Calculations with PBE+SOC in SIESTA 5.4.2 were carried out for 7 crystals with the fcc structure, and the resulting Fermi velocity and volume per atom are collected in the table.

| crystal | mean Fermi velocity (×10⁵ m/s) | volume per atom (Å³) |
|---|---|---|
| Mg | 11.553 | 22.91 |
| Cu | 11.267 | 11.85 |
| Rh | 5.614 | 14.12 |
| Mo | 5.246 | 16.12 |
| Mn | 3.931 | 10.78 |
| Pd | 2.656 | 15.25 |
| Sc | 2.537 | 24.70 |

Of all entries, Mg has the highest Fermi velocity, at 11.553 ×10⁵ m/s, while Sc has the lowest Fermi velocity, at 2.537 ×10⁵ m/s. No consistent tendency linking volume per atom to Fermi velocity can be made out from these data.